Crystals of space group P3m1, calculated maximum zone-centre phonon frequency without LO shift, elastic constant C44 and lattice parameter a

The table lists maximum zone-centre phonon frequency without LO shift, elastic constant C44 and lattice parameter a for 9 crystals of space group P3m1, calculated with SevenNet-l3i5+D3(BJ) in SevenNet.

| crystal | max. phonon at Γ, no LO shift (cm⁻¹) | C44 (GPa) | a (Å) |
|---|---|---|---|
| HfSi5C6 | 878.02 | 33.8 | 3.133 |
| Zn3HgTe4 | 181.47 | 12.8 | 4.368 |
| W2Mo2SeS7 | 463.94 | 9.5 | 3.171 |
| Mo4SeS7 | 473.29 | 8.2 | 3.168 |
| In4Se3S | 263.42 | 7.4 | 4.007 |
| Al2Ga6TeSe7 | 405.47 | 6.2 | 3.803 |
| Ga4Se3S | 300.32 | 6.1 | 3.735 |
| Zn3In2Te6 | 187.86 | 5.6 | 4.308 |
| Al4Se3S | 534.79 | 5.2 | 3.693 |

Maximum zone-centre phonon frequency without LO shift ranges from 181.47 cm⁻¹ for Zn3HgTe4 to 878.02 cm⁻¹ for HfSi5C6. As maximum zone-centre phonon frequency without LO shift rises, lattice parameter a mostly falls. Compare Al2Ga6TeSe7 with Ga4Se3S. With 405.47 cm⁻¹, Al2Ga6TeSe7 has the higher maximum zone-centre phonon frequency without LO shift (against 300.32 cm⁻¹), yet its lattice parameter a of 3.803 Å is larger than the 3.735 Å of Ga4Se3S. Averaged over the 3 crystals that contain tellurium, the maximum zone-centre phonon frequency without LO shift is 258.27 cm⁻¹. Over the remaining crystals it is 485.63 cm⁻¹. In the series Al4Se3S 534.79 cm⁻¹, Ga4Se3S 300.32 cm⁻¹, In4Se3S 263.42 cm⁻¹, one element moves down its group and the maximum zone-centre phonon frequency without LO shift falls at each step.